Computed maximum gap near the Fermi level, maximum shift of a host atom and outward shift of the neighbours of point defects in crystals that contain germanium

CP2K 2026.2 calculations at the rev-vdW-DF2 level provide the maximum gap near the Fermi level, maximum shift of a host atom and outward shift of the neighbours listed here for 6 point defects in crystals that contain germanium.

| crystal | crystal structure | defect | max. gap near the Fermi level (eV) | max. shift of a host atom (Å) | mean outward shift of neighbours (Å) |
|---|---|---|---|---|---|
| GeSb2Se4 | R3m | Se-on-Sb antisite (site 1 of 2), cell of 28 atoms | 0.31 | 0.254 | 0.1 |
| Ge2Sb2Se5 | – | Sb-on-Ge antisite, sheet, cell of 36 atoms | 0.66 | 0.142 | 0.1 |
| Ge2Sb2Te5 | P-3m1 | Sb vacancy, cell of 35 atoms | 0.46 | 0.299 | 0.0 |
| Ge2PbTe2Se | P3m1 | Te vacancy (6-fold site), cell of 23 atoms | 0.40 | 0.940 | -0.2 |
| Ge2TeS | R3m | Ge-on-Te antisite, cell of 28 atoms | 0.61 | 0.280 | -0.2 |
| GeO2 | I-42d | O vacancy, cell of 23 atoms | 3.45 | 0.401 | -0.3 |

The table shows a tendency for a larger outward shift of the neighbours to go along with a smaller maximum shift of a host atom. The Sb vacancy in Ge2Sb2Te5 and the Ge-on-Te antisite in Ge2TeS go against this tendency. The outward shift of the neighbours of the Sb vacancy in Ge2Sb2Te5 is larger (0.0 Å against -0.2 Å), but its maximum shift of a host atom is larger (0.299 Å against 0.280 Å). Of all entries, the Te vacancy in Ge2PbTe2Se has the largest maximum shift of a host atom, at 0.940 Å, and the Sb-on-Ge antisite in Ge2Sb2Se5 the smallest, at 0.142 Å.